# Results for tantalum-doped crystals: change in volume per atom, distance to the site's neighbours and substitution energy

The table below lists the change in volume per atom, distance to the site's neighbours and substitution energy of 9 tantalum-doped crystals. All values were calculated with PBE in GPAW 26.7.0.

| crystal | crystal structure | defect | change in volume (%) | mean distance to neighbours (Å) | substitution energy (eV) |
|---|---|---|---|---|---|
| Nb3W | Fm-3m | Ta-doped, cell of 32 atoms | 0.49 | 2.87 | 0.15 |
| MoP2 | P6_3/mmc | Ta-doped, cell of 24 atoms | 0.82 | 2.47 | 0.03 |
| ZrCuSiAs | P4/nmm | Ta-doped, cell of 32 atoms | −0.81 | 2.73 | 1.57 |
| ZrV2 | cubic Laves | Ta-doped, cell of 24 atoms | 1.48 | 2.70 | 0.03 |
| BaHfAl4 | F-43m | Ta-doped, cell of 24 atoms | −1.13 | 3.31 | 1.36 |
| Zr2Rh3Mo | R-3m | Ta-doped, −1.5% biaxial strain in the (0001) plane, cell of 24 atoms | −0.35 | 3.07 | 1.00 |
| Al4W | I4/m | Ta-doped, cell of 25 atoms | 1.18 | 2.83 | −0.32 |
| Cr2MoSi6 | C222 | Ta-doped, cell of 36 atoms | 0.89 | 2.60 | 0.41 |
| TiNbC | P3m1 | Ta-doped, cell of 27 atoms | −0.03 | 2.18 | −0.11 |

The substitution energy and the change in volume per atom mostly move in opposite directions. A crystal with a higher substitution energy usually has a smaller change in volume per atom. One exception: Ta-doped Cr2MoSi6 has a higher substitution energy than Ta-doped TiNbC (0.41 eV against −0.11 eV), while the change in volume per atom of Ta-doped Cr2MoSi6 is larger (0.89 % against −0.03 %). All defects considered here are neutral. Their energies refer to atoms exchanged with the pure elements.